Calculated mean nearest-neighbour distance and net spin moment per atom of films with (111) faces that contain platinum

Here we report calculated mean nearest-neighbour distance and net spin moment per atom for 13 films with (111) faces that contain platinum. All values come from PBEsol calculations run in the unnamed code.

```
crystal          crystal structure                     film  mean nearest-neighbour distance (Å)  net moment per atom (μB)
GdScPt6(111)                     –   9 Å, Sc at the surface                               2.7879                     0.884
MnPt3(111)              Cu3Au type                   11.2 Å                               2.7058                     1.104
NbMnPt6(111)                     –   9 Å, Nb at the surface                               2.6792                     0.558
Fe2Co3Pt15(111)                  –  11 Å, Fe at the surface                               2.6713                     0.833
TaMnPt6(111)                     –   9 Å, Ta at the surface                               2.6708                     0.550
MnPt6Mo(111)                     –   9 Å, Mo at the surface                               2.6585                     0.608
CoPt3(111)              Cu3Au type                    8.8 Å                               2.6508                     0.700
Fe3Pt(111)              Cu3Au type                    4.2 Å                               2.5606                     2.232
Fe6AuPt(111)                     –   8 Å, Au at the surface                               2.5479                     2.053
Fe6NiPt(111)                     –   8 Å, Ni at the surface                               2.5105                     2.143
Ti2Co3Pt3(111)                   –   8 Å, Pt at the surface                               2.4634                     0.388
Fe2Ni3Pt3(111)                   –   8 Å, Pt at the surface                               2.4542                     1.060
Ni6CuPt(111)                     –   8 Å, Pt at the surface                               2.4534                     0.451
```

The net spin moment per atom ranges from 0.388 μB for Ti2Co3Pt3(111) to 2.232 μB for Fe3Pt(111). In this table, the mean nearest-neighbour distance shows no clear dependence on the net spin moment per atom. The 5 crystals that contain iron have a mean net spin moment per atom of 1.664 μB, compared with 0.655 μB for the rest.